This table covers 6 crystals that contain tellurium. Listed are maximum zone-centre phonon frequency without LO shift and band gap, calculated at the PBE level with SIESTA.

| crystal | structure | max. phonon at Γ, no LO shift (cm⁻¹) | band gap (eV) |
|---|---|---|---|
| Sc2Te2Se | P-6m2 | 293 | 0.00 |
| SrHfSb2Te2 | P4mm | 147 | 0.00 |
| Sc3Te3N | P-62m | 627 | 0.00 |
| Y3Te3N | P-62m | 609 | 0.15 |
| HgZnTe2 | P-4m2 | 171 | 0.34 |
| Mg3Te2Se | P-6m2 | 315 | 0.54 |

The data show no consistent pattern between maximum zone-centre phonon frequency without LO shift and band gap.

With PBE, calculated band gaps tend to fall below measured values.